Calculated values of ionisation energy, electron affinity and mean nearest-neighbour distance are reported here for 9 films that contain magnesium. They were obtained with Quantum ESPRESSO at the PBEsol level.

| crystal | crystal structure | film | ionisation energy (eV) | electron affinity (eV) | mean nearest-neighbour distance (Å) |
|---|---|---|---|---|---|
| Li3Mg4CuN4(101) | – | 12 Å, Cu at the surface | 3.49 | 2.3 | 1.99 |
| MgSiN2(11-20) | R-3m | 7.1 Å | 4.16 | 2.8 | 1.89 |
| MgSnO2(010) | P2_1/m | 7.0 Å | 4.63 | 2.9 | 2.02 |
| Mg2Si2SeO5(100) | – | 12 Å, Se at the surface | 3.97 | 3.3 | 1.76 |
| MgGeN2(100) | Pna2_1 | 13.7 Å | 4.90 | 3.5 | 1.88 |
| MgSe(11-20) | wurtzite | 8.4 Å | 6.35 | 3.5 | 2.52 |
| MgZnTe2(11-20) | R3m | 6.6 Å | 5.44 | 3.6 | 2.64 |
| MgCd2AsP(11-20) | P3m1 | 6.3 Å | 4.95 | 4.8 | 2.61 |
| MgZn2CdO4(010) | Amm2 | 7.9 Å | 5.60 | 5.6 | 1.91 |

There is a broad tendency for the ionisation energy to increase with the electron affinity: entries with a larger electron affinity mostly show a higher ionisation energy. MgCd2AsP(11-20) and MgSe(11-20) provide a counterexample. The electron affinity of MgCd2AsP(11-20) is larger (4.8 eV against 3.5 eV), but the ionisation energy of MgCd2AsP(11-20) is lower (4.95 eV against 6.35 eV).